# Crystals of space group Cm that contain arsenic: volume per atom and Poisson's ratio

Here we give the volume per atom and Poisson's ratio of 11 crystals of space group Cm that contain arsenic. The values come from PET-OMat-S calculations in UPET 0.3.1.

```
crystal       volume per atom (Å³)  Poisson's ratio
Ba4Zn2Bi2AsP                  34.7           0.2867
Al2Ga2Sb3As                   28.4           0.2496
TiAlIn4As5P                   27.2           0.3180
AlGaIn3As4P                   26.4           0.2671
Al2In3As4P                    26.3           0.2673
GaIn2AsP2                     25.6           0.2646
Ge2SnPbAs2P2                  22.6           0.3058
Al2AsP                        22.2           0.2578
Ga5As2P3                      22.0           0.2337
TaNbAs2                       17.8           0.2733
AlB3AsN3                      10.6           0.2774
```

Of all crystals here, TiAlIn4As5P has the highest Poisson's ratio. Its value is 0.3180. The lowest Poisson's ratio belongs to Ga5As2P3, with 0.2337. No clear pattern connects the Poisson's ratio with the volume per atom in this table. The Poisson's ratio averages 0.2537 over the 4 crystals that contain gallium. Over the other crystals it averages 0.2838.